Table of effective electron mass and mean nearest-neighbour distance for crystals of space group Ima2

I calculated the effective electron mass and mean nearest-neighbour distance of 9 crystals of space group Ima2 with PBEsol, using the unnamed plane-wave code, and put the results in the table below. I didn't compute the mean atomic mass. It is simply worked out from the formula.

| crystal | electron mass (mₑ) | mean atomic mass (u) | mean nearest-neighbour distance (Å) |
|---|---|---|---|
| SiO2 | 0.606 | 20.0 | 1.6145 |
| TiSiC2 | 0.843 | 25.0 | 1.9255 |
| GaBP2 | 0.336 | 35.6 | 2.0771 |
| Ca2In2O5 | 0.328 | 43.3 | 2.1212 |
| Sr2In2O5 | 0.297 | 53.9 | 2.1595 |
| Ba2In2O5 | 0.253 | 64.9 | 2.2082 |
| ZnCd3SeS3 | 0.107 | 72.2 | 2.4237 |
| Lu2SO2 | 0.450 | 82.8 | 2.2862 |
| HfPbN2 | 0.427 | 103.4 | 2.1080 |

In general, the mean nearest-neighbour distance and the mean atomic mass go up together here. Where the mean nearest-neighbour distance is larger, the mean atomic mass tends to be higher too. I'd point to Ba2In2O5 and HfPbN2 as one exception. The mean nearest-neighbour distance is 2.2082 Å for Ba2In2O5 and 2.1080 Å for HfPbN2, while the mean atomic mass is 64.9 u for Ba2In2O5 and 103.4 u for HfPbN2, so the mean atomic mass of Ba2In2O5 is lower despite its larger mean nearest-neighbour distance.